This table covers 17 crystals of space group R-3m. Its columns give the band gap and mean nearest-neighbour distance, computed with r2SCAN+D4 using the unnamed code.

```
crystal     band gap (eV)  mean nearest-neighbour distance (Å)
Li                    0.0                               3.0740
Bi2Te2Se              0.6                               3.0546
Bi2Te2S               0.7                               3.0191
Bi2Se3                0.7                               2.8974
Ag2Bi2SeS3            0.7                               2.7936
AgBiS2                0.8                               2.7845
Bi2S3                 1.1                               2.7745
NaInS2                2.3                               2.6965
InAgS2                0.4                               2.6702
CdCl2                 4.2                               2.6415
MgS2                  1.4                               2.2501
InAlN2                2.6                               2.1344
Mg3ZnO4               4.2                               2.0979
Mg2GaIn3O8            2.7                               2.0364
Zn2GaIn3O8            2.1                               2.0338
LaCuO2                2.7                               1.9540
LiAlO2                7.6                               1.9510
```

The band gap and the mean nearest-neighbour distance tend to go opposite ways. A larger band gap usually comes with a smaller mean nearest-neighbour distance. There can be exceptions. Compare CdCl2 with Zn2GaIn3O8. The band gap is 4.2 eV for CdCl2 and 2.1 eV for Zn2GaIn3O8. The mean nearest-neighbour distance is 2.6415 Å for CdCl2 and 2.0338 Å for Zn2GaIn3O8. So here the trend breaks, since the mean nearest-neighbour distance of CdCl2 is larger. Li has the largest mean nearest-neighbour distance here, 3.0740 Å. LiAlO2 has the smallest, 1.9510 Å.